The table lists the c-axis lattice thermal conductivity at 300 K, density, Debye temperature and bulk modulus of 9 crystals that contain phosphorus, as calculated with PBEsol in VASP.

| crystal | structure | c-axis lattice thermal conductivity at 300 K (W/(m K)) | density (g/cm³) | elastic Debye temperature (K) | bulk modulus (GPa) |
|---|---|---|---|---|---|
| GaBPN | P3m1 | 92.2 | 4.45 | 752.1 | 166.8 |
| Al6P5N | P31m | 40.9 | 2.50 | 559.5 | 98.6 |
| AlGa2InP4 | I-42m | 34.6 | 3.93 | 402.8 | 80.0 |
| Ga3InP4 | I-42m | 45.0 | 4.36 | 389.4 | 79.4 |
| Al3As2P | I-4m2 | 35.1 | 3.28 | 419.9 | 77.0 |
| ZnAgPS4 | I-4 | 2.3 | 3.69 | 262.6 | 40.8 |
| NaMgP | P4/nmm | 1.8 | 2.05 | 404.9 | 39.6 |
| AlPSe4 | I-4 | 2.5 | 4.07 | 207.2 | 21.4 |
| K4ZnP2 | R-3m | 1.1 | 2.02 | 217.1 | 18.4 |

Where the c-axis lattice thermal conductivity at 300 K is higher, the bulk modulus is, as a rule, higher too. An exception is formed by Ga3InP4 and Al6P5N: the c-axis lattice thermal conductivity at 300 K of Ga3InP4 (45.0 W/(m K)) is higher than that of Al6P5N (40.9 W/(m K)), yet its bulk modulus (79.4 GPa) is lower than that of Al6P5N (98.6 GPa). Of all entries, the c-axis lattice thermal conductivity at 300 K is highest for GaBPN (92.2 W/(m K)) and lowest for K4ZnP2 (1.1 W/(m K)).